# Films with (11-20) faces and their calculated electron affinity and surface energy

We list below the electron affinity and surface energy of 18 films with (11-20) faces. None of these numbers is measured: all come from LDA calculations run in VASP.

| crystal | crystal structure | film | electron affinity (eV) | surface energy (J/m²) |
|---|---|---|---|---|
| Al2InBSb4(11-20) | R3m | 4.2 Å | 4.02 | 0.46 |
| YAlO3(11-20) | P3m1 | 5.0 Å | 2.97 | 0.68 |
| MgHgS2(11-20) | R3m | 8.1 Å | 4.57 | 0.51 |
| Al3In2As3P2(11-20) | R3m | 6.1 Å | 5.13 | 0.85 |
| ZnCdTeSe(11-20) | R3m | 10.5 Å | 4.24 | 0.27 |
| CdPbTe2(11-20) | R-3m | 6.5 Å | 4.73 | 0.52 |
| NaNbSeS(11-20) | P-6m2 | 6.8 Å | 3.62 | 1.41 |
| La2AlGaO6(11-20) | R-3 | 5.4 Å | 2.90 | 1.33 |
| InAlN2(11-20) | P3m1 | 6.6 Å | 4.52 | 1.69 |
| BaCa2Sb2(11-20) | P-3m1 | 7.6 Å | 3.19 | 0.71 |
| BaSrCuBrO2(11-20) | R3m | 6.1 Å | 1.92 | 0.68 |
| BiSb(11-20) | R3m | 11.0 Å | 4.53 | 0.51 |
| GaInSb2(11-20) | R3m | 8.9 Å | 4.17 | 0.54 |
| AlGa4P5(11-20) | R3m | 7.6 Å | 4.50 | 1.01 |
| Ga3SbAsP(11-20) | P3m1 | 6.0 Å | 5.09 | 0.75 |
| Al2AsP(11-20) | P3m1 | 5.9 Å | 4.71 | 0.95 |
| GaInN2(11-20) | P3m1 | 10.0 Å | 4.86 | 1.54 |
| AlGaO3(11-20) | R3c | 4.9 Å | 5.00 | 1.99 |

In this table, the electron affinity and the surface energy show no clear relation to each other. Although Ga3SbAsP(11-20) and AlGaO3(11-20) are nearly equal in electron affinity, at 5.09 eV and 5.00 eV, they differ clearly in surface energy, at 0.75 J/m² and 1.99 J/m².